### Point defects in crystals that contain aluminium: outward shift of the neighbours, maximum gap near the Fermi level, maximum shift of a host atom and defect formation energy

This table holds outward shift of the neighbours, maximum gap near the Fermi level, maximum shift of a host atom and defect formation energy for 15 point defects in crystals that contain aluminium. The values come from PBEsol calculations run in GPAW.

```json
[
  {"crystal": "AlGaInAs3", "crystal structure": "Imm2", "defect": "Al vacancy, cell of 29 atoms", "mean outward shift of neighbours (Å)": -0.30, "max. gap near the Fermi level (eV)": 0.33, "max. shift of a host atom (Å)": 0.359, "defect formation energy (eV)": 3.683},
  {"crystal": "AlAs", "crystal structure": "wurtzite", "defect": "As vacancy, cell of 35 atoms", "mean outward shift of neighbours (Å)": -0.28, "max. gap near the Fermi level (eV)": 0.65, "max. shift of a host atom (Å)": 0.450, "defect formation energy (eV)": 3.682},
  {"crystal": "Al2GaAs3", "crystal structure": "Cm", "defect": "As vacancy (site 3 of 6), cell of 35 atoms", "mean outward shift of neighbours (Å)": -0.26, "max. gap near the Fermi level (eV)": 0.44, "max. shift of a host atom (Å)": 0.550, "defect formation energy (eV)": 3.490},
  {"crystal": "AlInAsP", "crystal structure": "Pmm2", "defect": "As vacancy, cell of 31 atoms", "mean outward shift of neighbours (Å)": -0.24, "max. gap near the Fermi level (eV)": 0.32, "max. shift of a host atom (Å)": 0.531, "defect formation energy (eV)": 2.937},
  {"crystal": "Al5As3P2", "crystal structure": "Cm", "defect": "P vacancy (site 1 of 2), cell of 29 atoms", "mean outward shift of neighbours (Å)": -0.23, "max. gap near the Fermi level (eV)": 0.70, "max. shift of a host atom (Å)": 0.549, "defect formation energy (eV)": 4.102},
  {"crystal": "AlIn5P6", "crystal structure": "Cm", "defect": "In vacancy (site 2 of 5), cell of 23 atoms", "mean outward shift of neighbours (Å)": -0.19, "max. gap near the Fermi level (eV)": 0.85, "max. shift of a host atom (Å)": 0.311, "defect formation energy (eV)": 4.163},
  {"crystal": "GaAlAs2", "crystal structure": "Cm", "defect": "As vacancy (site 6 of 8), cell of 31 atoms", "mean outward shift of neighbours (Å)": -0.19, "max. gap near the Fermi level (eV)": 0.23, "max. shift of a host atom (Å)": 0.611, "defect formation energy (eV)": 3.332},
  {"crystal": "Al5GaAs6", "crystal structure": "Pmm2", "defect": "Al vacancy (site 1 of 3), cell of 23 atoms", "mean outward shift of neighbours (Å)": -0.18, "max. gap near the Fermi level (eV)": 0.86, "max. shift of a host atom (Å)": 0.291, "defect formation energy (eV)": 3.922},
  {"crystal": "Al2GaInSe6", "crystal structure": "R3", "defect": "Se vacancy (site 1 of 2), cell of 29 atoms", "mean outward shift of neighbours (Å)": -0.06, "max. gap near the Fermi level (eV)": 0.62, "max. shift of a host atom (Å)": 1.148, "defect formation energy (eV)": 2.126},
  {"crystal": "AlCuS2", "crystal structure": "I-42d", "defect": "Cu-on-Al antisite, cell of 32 atoms", "mean outward shift of neighbours (Å)": -0.01, "max. gap near the Fermi level (eV)": 1.66, "max. shift of a host atom (Å)": 0.088, "defect formation energy (eV)": 2.469},
  {"crystal": "Ga3AlAs4", "crystal structure": "Pmm2", "defect": "Al-on-Ga antisite (site 2 of 2), cell of 32 atoms", "mean outward shift of neighbours (Å)": 0.00, "max. gap near the Fermi level (eV)": 0.80, "max. shift of a host atom (Å)": 0.005, "defect formation energy (eV)": -0.232},
  {"crystal": "ScAlInN3", "crystal structure": "P3m1", "defect": "N vacancy (next to 3 In and 3 Sc), −1.5% biaxial strain in the (0001) plane, cell of 23 atoms", "mean outward shift of neighbours (Å)": 0.00, "max. gap near the Fermi level (eV)": 1.17, "max. shift of a host atom (Å)": 0.050, "defect formation energy (eV)": 2.660},
  {"crystal": "Al2AsP", "crystal structure": "R3m", "defect": "As-on-P antisite, +1.2% biaxial strain in the (0001) plane, cell of 52 atoms", "mean outward shift of neighbours (Å)": 0.06, "max. gap near the Fermi level (eV)": 1.31, "max. shift of a host atom (Å)": 0.065, "defect formation energy (eV)": 0.231},
  {"crystal": "AlBN2", "crystal structure": "P3m1", "defect": "B vacancy (site 2 of 2), −2% biaxial strain in the (0001) plane, cell of 31 atoms", "mean outward shift of neighbours (Å)": 0.20, "max. gap near the Fermi level (eV)": 2.47, "max. shift of a host atom (Å)": 0.282, "defect formation energy (eV)": 7.067},
  {"crystal": "Al5Ga3Te4Se4", "crystal structure": "–", "defect": "Ga-on-Se antisite (site 1 of 3), sheet, cell of 32 atoms", "mean outward shift of neighbours (Å)": 0.26, "max. gap near the Fermi level (eV)": 0.41, "max. shift of a host atom (Å)": 0.745, "defect formation energy (eV)": 3.167}
]
```

The maximum gap near the Fermi level and the maximum shift of a host atom tend to move in opposite directions: a larger maximum gap near the Fermi level usually comes with a smaller maximum shift of a host atom. An exception appears with the Se vacancy in Al2GaInSe6 (maximum gap near the Fermi level 0.62 eV, maximum shift of a host atom 1.148 Å) and the As vacancy in AlInAsP (maximum gap near the Fermi level 0.32 eV, maximum shift of a host atom 0.531 Å): the crystal with the larger maximum gap near the Fermi level, the Se vacancy in Al2GaInSe6, has the larger maximum shift of a host atom. The maximum shift of a host atom ranges from 0.005 Å for the Al-on-Ga antisite in Ga3AlAs4 up to 1.148 Å for the Se vacancy in Al2GaInSe6. All defects here are neutral. Their energies are given for atoms exchanged with the pure elements.